Overview of maximum atomic spin moment, maximum zone-centre phonon frequency without LO shift and elastic constant C12 for crystals of space group P4/mmm

For 6 crystals of space group P4/mmm, the table lists maximum atomic spin moment, maximum zone-centre phonon frequency without LO shift and elastic constant C12. These are calculated values, obtained with PBEsol in VASP.

| crystal | max. spin moment of an atom (μB) | max. phonon at Γ, no LO shift (cm⁻¹) | C12 (GPa) |
|---|---|---|---|
| ZrCrN2 | 2.67 | 569.73 | 166.97 |
| AlFe2Co | 1.94 | 332.78 | 105.99 |
| Fe6CoPt | 2.69 | 297.15 | 98.57 |
| Co3Ni | 1.63 | 260.01 | 87.82 |
| Co2NiPt | 1.78 | 249.33 | 200.13 |
| In2CoNi | 0.70 | 196.88 | 120.42 |

In most cases a higher maximum zone-centre phonon frequency without LO shift goes with a larger maximum atomic spin moment, although there are exceptions. There are exceptions, such as ZrCrN2 compared with Fe6CoPt. The maximum zone-centre phonon frequency without LO shift is higher for ZrCrN2, at 569.73 cm⁻¹ rather than 297.15 cm⁻¹, and yet the maximum atomic spin moment is smaller, at 2.67 μB rather than 2.69 μB. The maximum zone-centre phonon frequency without LO shift is highest for ZrCrN2, at 569.73 cm⁻¹, and lowest for In2CoNi, at 196.88 cm⁻¹. Averaged over the 3 crystals that contain nickel, the maximum zone-centre phonon frequency without LO shift is 235.41 cm⁻¹. For the others it is 399.89 cm⁻¹.